### Calculated band gap, electron affinity and ionisation energy of films that contain oxygen

Calculated values (LDA, GPAW 26.7.0) of the band gap, electron affinity and ionisation energy are tabulated for 9 films that contain oxygen. The calculations used structures previously relaxed with r2SCAN.

\begin{tabular}{lrrrrr}
\hline
crystal & crystal structure & film & band gap (eV) & electron affinity (eV) & ionisation energy (eV) \\
\hline
BaO(001) & rock salt & 13.7 Å & 2.0 & 1.461 & 3.47 \\
HfO2(001) & rutile & 8.0 Å & 3.1 & 2.386 & 5.53 \\
CaRu2O6(11-20) & P-31m & 10.4 Å & 0.2 & 5.390 & 5.63 \\
MgSiO3(001) & C2/c & 7.4 Å & 3.1 & 3.066 & 6.20 \\
ZrHfO4(010) & Pmmn & 7.1 Å & 3.3 & 3.002 & 6.33 \\
TiO2(001) & Pbcn & 7.3 Å & 2.1 & 4.872 & 6.98 \\
NbBiO4(110) & Cmc2\_1 & 7.6 Å & 2.2 & 4.849 & 7.07 \\
SiO2(0001) & P3\_221 & 10.9 Å & 3.9 & 4.436 & 8.37 \\
GeO2(100) & rutile & 6.6 Å & 2.4 & 6.370 & 8.75 \\
\hline
\end{tabular}

The electron affinity of GeO2(100), 6.370 eV, is the largest electron affinity in the table. At the other end stands BaO(001) with 1.461 eV. A tendency is seen for the ionisation energy to be higher in crystals whose electron affinity is larger. An exception is CaRu2O6(11-20): its electron affinity is larger than that of SiO2(0001) (5.390 eV against 4.436 eV), yet its ionisation energy is lower (5.63 eV against 8.37 eV).